Computed gap between filled and empty levels and outward shift of the neighbours for point defects in crystals that contain aluminium

For 8 point defects in crystals that contain aluminium, the gap between filled and empty levels and outward shift of the neighbours were computed with PBE in GPAW, and the results appear in the table.

```
crystal,crystal structure,defect,gap between filled and empty levels (eV),mean outward shift of neighbours (Å)
AlAs,zinc blende,"As-on-Al antisite, cell of 54 atoms",0.362,0.13
Al2AsP,P3m1,"As-on-Al antisite (next to 1 As and 3 P), cell of 32 atoms",0.439,0.11
Al4As3P,Pmm2,"P-on-Al antisite (next to 4 As), cell of 32 atoms",0.171,0.06
AlGa2As3,I-4m2,"Ga-on-Al antisite, cell of 54 atoms",0.576,0.01
Al8GaInAs10,Cm,"Al vacancy (site 3 of 8), cell of 39 atoms",0.000,-0.13
AlIn3As4,Pmm2,"As vacancy (next to 1 Al and 3 In), cell of 31 atoms",0.000,-0.20
Al3Ga3SbAs5,P3m1,"Ga vacancy (site 3 of 3), cell of 35 atoms",0.000,-0.22
AlGa4As5,Cm,"Ga vacancy (site 3 of 4), cell of 29 atoms",0.000,-0.22
```

Where the gap between filled and empty levels was larger, the outward shift of the neighbours was usually larger too. A counterexample came from the Ga-on-Al antisite in AlGa2As3 and the As-on-Al antisite in AlAs: with 0.576 eV the gap between filled and empty levels of the Ga-on-Al antisite in AlGa2As3 was larger than the 0.362 eV of the As-on-Al antisite in AlAs, but its outward shift of the neighbours of 0.01 Å was smaller than 0.13 Å.